Listed here are 17 point defects in crystals that contain niobium with their defect formation energy and maximum shift of a host atom, as calculated with PET-OMAD-S in UPET 0.3.1.

```
crystal     crystal structure                                                                   defect  defect formation energy (eV)  max. shift of a host atom (Å)
TiNbC2                   R-3m                                             Ti vacancy, cell of 27 atoms                          7.05                          0.074
TaNbC2                   Pmma                                             Nb vacancy, cell of 31 atoms                          5.86                          0.079
TaNbC                    P3m1                                             Nb vacancy, cell of 26 atoms                          4.45                          0.060
Ta3NbC4                P4/mmm                               Ta vacancy (site 2 of 2), cell of 31 atoms                          4.34                          0.085
TaNbVC3                  P3m1                                         C interstitial, cell of 25 atoms                          3.17                          0.416
Ta7Nb9                  Pm-3m                     Nb vacancy (next to 1 Nb and 7 Ta), cell of 31 atoms                          2.82                          0.082
NbN                 NiAs type                                              N vacancy, cell of 35 atoms                          2.37                          0.022
Ti2NbAl9                 C2/m                               Al vacancy (site 4 of 4), cell of 23 atoms                          2.20                          0.033
TaNbMoSi6                  P2  Nb-on-Si antisite (next to 1 Mo, 3 Nb, 9 Si and 1 Ta), cell of 36 atoms                          1.83                          0.137
Ti2TaNbSi4               Pmmm                                             Ta vacancy, cell of 31 atoms                          1.69                          0.151
Nb3In                   Pm-3n                                         B interstitial, cell of 33 atoms                          1.42                          0.264
TaNbS2F4               P4/mmm                                        Ta interstitial, cell of 33 atoms                          1.27                          0.676
Nb3Ga                   Pm-3n                                      Ga-on-Nb antisite, cell of 32 atoms                          0.59                          0.067
TaNb2C3                I4/mmm                      C vacancy (next to 5 Nb and 1 Ta), cell of 29 atoms                         -0.04                          0.129
NbAsP                    C2/m                                       P-on-As antisite, cell of 36 atoms                         -0.27                          0.056
NbB2                   P6/mmm                                              B vacancy, cell of 23 atoms                         -0.31                          0.028
NbAl10W                  P312                        Nb-on-Al antisite (site 1 of 5), cell of 36 atoms                         -0.54                          0.041
```

The defect formation energy ranges from -0.54 eV for the Nb-on-Al antisite in NbAl10W to 7.05 eV for the Ti vacancy in TiNbC2. I find no clear connection between maximum shift of a host atom and defect formation energy among these crystals. I compared the 6 crystals that contain carbon with the remainder. Their mean defect formation energy is 4.14 eV, that of the others 1.19 eV. The defect energies are for neutral defects, with atoms exchanged with the pure elements.